Using LAMMPS, we computed the density and shear modulus of 11 crystals of four elements at the Stillinger-Weber level. The results are listed in the table.

| crystal | structure | density (g/cm³) | shear modulus (GPa) |
|---|---|---|---|
| ZnCdHg4Te6 | Cm | 7.36 | 16 |
| ZnCdHgTe3 | Cc | 6.60 | 18 |
| Hg6TeSe3S2 | Pm | 8.09 | 19 |
| Zn3Cd2HgTe6 | P3m1 | 6.20 | 19 |
| ZnCd3Te3S | R3m | 5.65 | 23 |
| ZnCd4Te3Se2 | R3m | 5.79 | 24 |
| Zn6CdTe5Se2 | R3m | 5.63 | 24 |
| Zn3HgTe2Se2 | Pmm2 | 6.28 | 25 |
| Zn5TeSeS3 | C222 | 4.73 | 28 |
| Zn3CdTe2S2 | Cmm2 | 5.15 | 31 |
| Zn3Cd3SeS5 | Cm | 4.69 | 37 |

In general, the shear modulus decreases as the density increases, so that a higher density mostly goes with a lower shear modulus. For Zn3HgTe2Se2 and ZnCd3Te3S the trend is reversed: Zn3HgTe2Se2 has the higher density of the two (6.28 g/cm³ against 5.65 g/cm³), while its shear modulus is higher (25 GPa against 23 GPa).

The mean density is 6.91 g/cm³ among the 5 crystals that contain mercury and 5.27 g/cm³ among the remaining ones. With a density of 8.09 g/cm³, Hg6TeSe3S2 stands at the upper end of the range, while Zn3Cd3SeS5, at 4.69 g/cm³, marks the lower end. Although the density is almost identical for Zn5TeSeS3 (4.73 g/cm³) and Zn3Cd3SeS5 (4.69 g/cm³), the shear modulus differs markedly, at 28 GPa and 37 GPa, respectively.